### Formation energy and band gap of crystals that contain sodium

This report covers 9 crystals that contain sodium. Their formation energy and band gap were obtained from PBEsol calculations carried out with Quantum ESPRESSO 7.5. The mean atomic mass is included for reference and is simply worked out from the formula of each crystal.

| crystal | formation energy (eV/atom) | band gap (eV) | mean atomic mass (u) |
|---|---|---|---|
| Na5ReO6 (C2/m) | −1.77 | 2.3 | 33.10 |
| NaSnN (P6_3mc) | −0.17 | 1.1 | 51.90 |
| NaLaTe2 (R-3m) | −1.36 | 1.4 | 104.27 |
| Na4MgAu (I422) | −0.08 | 0.0 | 52.21 |
| Na2MnCoO4 (I-4m2) | −1.34 | 0.0 | 27.98 |
| Na2ZnSnO4 (P1) | −1.67 | 1.4 | 36.76 |
| NaCa2LiSi2H2O8 (P1) | −2.54 | 4.8 | 18.52 |
| Na4Au2CS (Amm2) | −0.10 | 0.0 | 66.25 |
| Na2TaNbO6 (Amm2) | −2.46 | 3.8 | 41.58 |

There is a tendency in the table: a larger band gap mostly comes with a lower formation energy. Compare NaSnN with Na2MnCoO4. Although NaSnN has a larger band gap (1.1 eV versus 0.0 eV), its formation energy is higher (−0.17 eV/atom versus −1.34 eV/atom).